**Sheets that contain molybdenum compared by band gap and layer spacing**

The band gap and layer spacing of 6 sheets that contain molybdenum were calculated with rVV10 in VASP 6.6.1 and are gathered in the table that follows.

```
crystal,form,band gap (eV),layer spacing (Å)
MoTeSe,2 layers,0.63,6.87
MoSeS,3 layers,0.73,6.41
MoTe2,3 layers,0.81,7.15
MoSe2,4 layers,0.89,6.57
WMoTe3S,2 layers,0.97,7.18
WMoSe4,2 layers,1.12,6.61
```

The largest band gap in the set belongs to WMoSe4 (1.12 eV), and the smallest belongs to MoTeSe (0.63 eV). No consistent pattern links the band gap to the layer spacing among these crystals.